For 9 crystals that contain zirconium, the net spin moment per atom and band gap were calculated with r2SCAN+rVV10 using the unnamed plane-wave code, and the results are collected in the following table.

```
crystal    structure  net moment per atom (μB)  band gap (eV)
ZrVF6          Fm-3m                     0.000            1.7
ZrVO4             Pc                     0.167            0.4
Zr2VWO8         Cmmm                     0.250            0.0
ZrNiF6         Fm-3m                     0.250            3.4
ZrCoH3          Cmcm                     0.276            0.0
La2ZrCoO6      Fm-3m                     0.300            0.0
Ba2ZrMnO6     P4/mmm                     0.300            0.2
Lu2ZrCoO6      Fm-3m                     0.300            0.0
ZrFe6Ge4        R-3m                     1.472            0.0
```

In most cases, a crystal with a larger net spin moment per atom has a smaller band gap. An exception to the tendency is found in Ba2ZrMnO6 and Zr2VWO8, where the net spin moment per atom is larger for Ba2ZrMnO6 (0.300 μB versus 0.250 μB) while the band gap of Ba2ZrMnO6 is larger (0.2 eV versus 0.0 eV). Of all the entries, ZrFe6Ge4 reaches the largest net spin moment per atom and ZrVF6 the smallest net spin moment per atom, at 1.472 μB and 0.000 μB respectively. Some of these crystals exist only on paper, and calculations like these do not show which of them can be made.